### Maximum shift of a host atom, density of states near the Fermi level and outward shift of the neighbours across oxygen vacancies in crystals that contain oxygen

Below you'll find maximum shift of a host atom, density of states near the Fermi level and outward shift of the neighbours for 6 oxygen vacancies in crystals that contain oxygen. These are calculated values. I used VASP with r2SCAN.

```json
[
  {"crystal": "ReWO6", "crystal structure": "Cmmm", "defect": "O vacancy (site 2 of 6), cell of 23 atoms", "max. shift of a host atom (Å)": 0.4, "DOS within 0.4 eV of the Fermi level (states/eV per atom)": 0.31, "mean outward shift of neighbours (Å)": 0.17},
  {"crystal": "IrO2", "crystal structure": "rutile", "defect": "O vacancy, cell of 23 atoms", "max. shift of a host atom (Å)": 0.2, "DOS within 0.4 eV of the Fermi level (states/eV per atom)": 0.48, "mean outward shift of neighbours (Å)": -0.13},
  {"crystal": "RuWO4", "crystal structure": "Cmmm", "defect": "O vacancy (next to 2 Ru and 1 W), cell of 23 atoms", "max. shift of a host atom (Å)": 0.1, "DOS within 0.4 eV of the Fermi level (states/eV per atom)": 0.44, "mean outward shift of neighbours (Å)": -0.04},
  {"crystal": "NbO", "crystal structure": "Pm-3m", "defect": "O vacancy, cell of 23 atoms", "max. shift of a host atom (Å)": 0.1, "DOS within 0.4 eV of the Fermi level (states/eV per atom)": 0.38, "mean outward shift of neighbours (Å)": -0.09},
  {"crystal": "RhO2", "crystal structure": "P4_2/mnm", "defect": "O vacancy, cell of 23 atoms", "max. shift of a host atom (Å)": 0.1, "DOS within 0.4 eV of the Fermi level (states/eV per atom)": 0.60, "mean outward shift of neighbours (Å)": -0.06},
  {"crystal": "Ba3HfNb2O9", "crystal structure": "P4/mmm", "defect": "O vacancy (site 4 of 4), cell of 29 atoms", "max. shift of a host atom (Å)": 0.0, "DOS within 0.4 eV of the Fermi level (states/eV per atom)": 0.32, "mean outward shift of neighbours (Å)": 0.03}
]
```

Sorting by maximum shift of a host atom doesn't put the densities of states near the Fermi level in any clear order. The O vacancy in Ba3HfNb2O9 has the smallest maximum shift of a host atom here, 0.0 Å. At the other end is the O vacancy in ReWO6, with 0.4 Å.